**Crystals that contain potassium: band gap and formation energy**

Values of band gap and formation energy for 11 crystals that contain potassium are given below. They were computed with SIESTA using AM05.

| crystal | structure | band gap (eV) | formation energy (eV/atom) |
|---|---|---|---|
| KSnAs | P6_3mc | 0.369 | -0.43 |
| Rb3K3Au2O2 | P-4m2 | 0.165 | -0.68 |
| K2ZnO2 | Immm | 0.714 | -1.21 |
| K8SeS3 | Pm-3m | 2.442 | -1.16 |
| KLaHf2O6 | Amm2 | 3.390 | -3.34 |
| Rb2KTa3O9 | P3m1 | 2.071 | -2.71 |
| KCuCl2 | P4/mmm | 0.441 | -0.92 |
| K4ICl3 | Pm-3m | 4.747 | -1.93 |
| CsK2Sb | Heusler | 0.963 | -0.51 |
| KRuO4 | I4_1/a | 0.000 | -1.14 |
| K8TiPbO8 | P1 | 1.828 | -1.80 |

Band gap and formation energy tend to move in opposite directions across the table. The tendency does not hold for CsK2Sb compared with KRuO4. Although CsK2Sb has the larger band gap (0.963 eV, against 0.000 eV for KRuO4), its formation energy of -0.51 eV/atom is higher than the -1.14 eV/atom of KRuO4. Of all entries, K4ICl3 has the largest band gap, at 4.747 eV, and KRuO4 the smallest, at 0.000 eV.